Each row of the table is one of 8 crystals of space group P4_2/mnm. The formation energy, lattice parameter c and volume per atom are given for each. The calculations used PBEsol and were run in SIESTA 5.4.2.

```
crystal,formation energy (eV/atom),c (Å),volume per atom (Å³)
GeO2,-1.648,2.927,9.67
TaO2,-2.826,2.850,11.60
VO2,-2.533,2.813,9.65
ZrO2,-3.544,3.252,12.74
BiO2,-0.936,3.602,15.91
CrO2,-2.088,2.893,9.29
HfO2,-3.661,3.207,12.37
GaN,-0.685,3.196,12.06
```

In this table, knowing the volume per atom of a crystal tells you little about its formation energy. The two are not clearly linked. For GaN the formation energy is -0.685 eV/atom. No crystal in the table goes above that. For HfO2 it is -3.661 eV/atom, and none goes below.